In the table below, 10 crystals of space group I4_1/amd that contain gallium are listed together with their density, formation energy and band gap, which were calculated with PBEsol using VASP 6.6.1.

| crystal | density (g/cm³) | formation energy (eV/atom) | band gap (eV) |
|---|---|---|---|
| TaGaO4 | 7.89 | −2.439 | 3.7 |
| LiGaO2 | 5.17 | −2.052 | 3.3 |
| ScGaN2 | 5.67 | −1.085 | 1.5 |
| YGaN2 | 6.32 | −0.942 | 1.5 |
| GaAlN2 | 5.84 | −0.775 | 2.0 |
| CaGa2 | 4.51 | −0.499 | 0.0 |
| Li3GaN2 | 2.90 | −0.400 | 1.7 |
| GaCuSe2 | 6.80 | −0.270 | 0.0 |
| Mn3GaCo4 | 8.79 | −0.120 | 0.0 |
| GaCuTe2 | 7.36 | −0.088 | 0.0 |

As a rule, the crystals with the higher formation energy are those with the smaller band gap. An exception is found in GaAlN2 and ScGaN2: GaAlN2 has the higher formation energy of the two (−0.775 eV/atom against −1.085 eV/atom), yet its band gap is larger than that of ScGaN2 (2.0 eV against 1.5 eV). It is usual for band gaps obtained with PBEsol to be smaller than those measured.